## Ionisation energy, minimum direct gap and electron affinity calculated for films that contain oxygen

The 13 films that contain oxygen in the table below were treated with LAK in VASP, and their calculated ionisation energy, minimum direct gap and electron affinity are listed. The structures were not relaxed in this step but had already been optimised with PBEsol.

```
crystal         crystal structure                     film  ionisation energy (eV)  minimum direct gap (eV)  electron affinity (eV)
TiGe2O6(001)                   C2                   11.6 Å                   8.761                    4.264                     4.6
MgV2O6(110)                  C2/m                    9.8 Å                   7.820                    2.891                     5.0
Si2SO3(0001)                    –    7 Å, S at the surface                   7.554                    3.474                     4.1
Al2SiGeO7(010)                 Cm                   11.8 Å                   7.530                    3.776                     3.9
Al2O3(0001)                  R-3c                   13.0 Å                   7.085                    5.643                     1.4
Al3InO6(100)                    –  12 Å, In at the surface                   6.821                    3.898                     2.9
YOF(0001)                    R-3m                   18.8 Å                   6.715                    5.403                     1.4
Ta2O5(010)                   Cmmm                   19.5 Å                   5.894                    2.465                     4.4
MgO(11-20)               P6_3/mmc                    5.2 Å                   5.697                    3.456                     2.2
KSbO2(001)                   C2/c                    4.6 Å                   4.681                    2.655                     2.0
CsInO2(11-20)            P6_3/mmc                    3.4 Å                   4.566                    2.706                     1.9
RbTlO(100)                 P4/nmm                   12.7 Å                   3.655                    1.248                     2.9
BaO(001)                rock salt                   16.8 Å                   3.278                    2.499                     0.9
```

The minimum direct gap and the ionisation energy broadly increase together across the table. YOF(0001) and MgV2O6(110) depart from this pattern: with 5.403 eV against 2.891 eV, YOF(0001) has the larger minimum direct gap, yet its ionisation energy of 6.715 eV is lower than the 7.820 eV found for MgV2O6(110).